### Calculated effective electron mass, volume per atom, effective hole mass and minimum direct gap of crystals of four elements

The table lists the effective electron mass, volume per atom, effective hole mass and minimum direct gap of 13 crystals of four elements, calculated with PBEsol in VASP.

```
crystal       structure  electron mass (mₑ)  volume per atom (Å³)  hole mass (mₑ)  minimum direct gap (eV)
Sr4ZrTi3O12        Pmmm                 0.6                  12.4            1.26                    2.113
NbSi2BiO8         I-4m2                 1.3                  11.5            0.55                    1.017
YGaIn2N4            I-4                 0.2                  14.9            2.55                    1.248
LiAuH2S2             Pm                 0.2                  15.4            0.32                    0.713
Li4TaAlO6          Amm2                 1.4                  10.5            1.97                    3.634
Ca6As2Br3Cl3       P4mm                 0.4                  27.6            0.36                    1.558
LaSc5GaN7            Cm                 0.3                  12.1            0.74                    0.799
Al3Cu2AgO6         C2/m                 0.6                  10.3            1.42                    2.177
KSnI2Br            Amm2                 0.1                  44.1            0.06                    0.387
Al4SbAsP2          Pmm2                 0.3                  23.0            0.36                    0.603
BaSr2Zr3O9       P4/mmm                 0.5                  14.3            1.29                    3.487
Ca2ZrTiO6           R3m                 1.0                  12.7            1.39                    2.819
Al3GaSb2As2        Pmm2                 0.1                  25.9            0.14                    0.455
```

The 6 crystals that contain oxygen have a mean effective electron mass of 0.9 mₑ, the others one of 0.2 mₑ. As a tendency, the effective electron mass is larger in those crystals whose minimum direct gap is larger. Compare BaSr2Zr3O9 and NbSi2BiO8: the first has the larger minimum direct gap, 3.487 eV against 1.017 eV, but its effective electron mass is smaller, 0.5 mₑ against 1.3 mₑ.

These calculations leave open whether all the crystals can be made, and a number of them exist only on paper.